Computed lattice parameter a and Poisson's ratio of crystals with the rock-salt structure that contain phosphorus

This table holds calculated values, not measured ones: the lattice parameter a and Poisson's ratio of 7 crystals with the rock-salt structure that contain phosphorus, obtained with MACE-MPA-0 in MACE 0.3.16.

| crystal | a (Å) | Poisson's ratio |
|---|---|---|
| AlP | 5.065 | 0.274 |
| ScP | 5.313 | 0.208 |
| GaP | 5.125 | 0.248 |
| LaP | 6.057 | 0.220 |
| InP | 5.527 | 0.304 |
| YP | 5.669 | 0.228 |
| TiP | 4.929 | 0.188 |

The Poisson's ratio ranges from 0.188 for TiP to 0.304 for InP. The lattice parameter a and the Poisson's ratio do not appear to be related in any clear way here. Going down a group does not change the Poisson's ratio in one direction here: ScP 0.208, YP 0.228, LaP 0.220.